The table lists defect formation energy and maximum atomic spin moment for 16 point defects in crystals that contain chromium. All values were calculated with PBEsol in Quantum ESPRESSO.

| crystal | crystal structure | defect | defect formation energy (eV) | max. spin moment of an atom (μB) |
|---|---|---|---|---|
| CrSb2 | I4/mcm | Sb-on-Cr antisite, cell of 24 atoms | 1.7 | 2.21 |
| Cr3WO8 | Cmmm | O vacancy (site 1 of 3), cell of 23 atoms | 4.4 | 2.24 |
| CrGaO3 | R32 | Ga-on-Cr antisite, cell of 40 atoms | 0.1 | 2.29 |
| TaCrO4 | Cmmm | Cr-on-Ta antisite, cell of 24 atoms | 3.0 | 2.15 |
| CrN | I4/mmm | Cr vacancy, cell of 31 atoms | 1.4 | 1.77 |
| NaCrO2 | C2/m | O interstitial, cell of 33 atoms | 2.1 | 2.25 |
| Cr2FeS4 | spinel | S vacancy, cell of 27 atoms | 3.4 | 2.74 |
| Na3Cr3GeO8 | P2/m | H interstitial, cell of 31 atoms | 1.4 | 2.61 |
| CrH12IN4Cl2 | C2/m | Cl vacancy, cell of 39 atoms | 2.9 | 2.95 |
| NaCrSe2 | R-3m | Na vacancy, cell of 27 atoms | 1.9 | 2.79 |
| CrAlFe2 | Heusler | Cr vacancy, cell of 31 atoms | 1.9 | 0.01 |
| Nb3CrS6 | P6_322 | N interstitial, cell of 41 atoms | 1.8 | 2.30 |
| CrWO4 | P-42_1m | W vacancy, cell of 23 atoms | 4.6 | 1.90 |
| CrCuSO | Pm | O vacancy (site 1 of 2), cell of 31 atoms | 3.3 | 2.30 |
| Cr2CoNiSb2 | R3m | Co-on-Cr antisite (next to 1 Co and 3 Ni), cell of 24 atoms | 0.3 | 2.78 |
| CrClO | – | Cl vacancy, sheet, cell of 23 atoms | 2.8 | 2.60 |

Defect formation energy ranges from 0.1 eV for the Ga-on-Cr antisite in CrGaO3 to 4.6 eV for the W vacancy in CrWO4. No clear trend connects defect formation energy with maximum atomic spin moment for these crystals. Defects: neutral. Reference for exchanged atoms: the pure elements.